# Pair interaction energy and maximum gap near the Fermi level of point defects in crystals that contain selenium

We run r2SCAN calculations in the unnamed plane-wave code on 6 point defects in crystals that contain selenium and collect their pair interaction energy and maximum gap near the Fermi level in the table below.

```
crystal     crystal structure                                       defect  pair interaction energy, negative for attraction (eV)  max. gap near the Fermi level (eV)
In2SeS2                I4_1md   close pair of Po dopants, cell of 40 atoms                                                   0.38                                1.41
Zn2Cd2SeS3                R3m   close pair of Mg dopants, cell of 48 atoms                                                   0.02                                1.13
MgSe              zinc blende  middle pair of Mn dopants, cell of 54 atoms                                                   0.00                                2.84
CdSe                 wurtzite  middle pair of Te dopants, cell of 36 atoms                                                  −0.04                                1.07
InAg2BSe4                 I-4      far pair of P dopants, cell of 32 atoms                                                  −0.06                                0.89
ZnSe                 wurtzite   close pair of Ag dopants, cell of 36 atoms                                                  −0.22                                1.55
```

If we scan the pair interaction energy column, In2SeS2 (close pair of Po dopants) comes out on top and ZnSe (close pair of Ag dopants) ends up at the bottom. Sorting by pair interaction energy doesn't sort the crystals by maximum gap near the Fermi level in any clear way.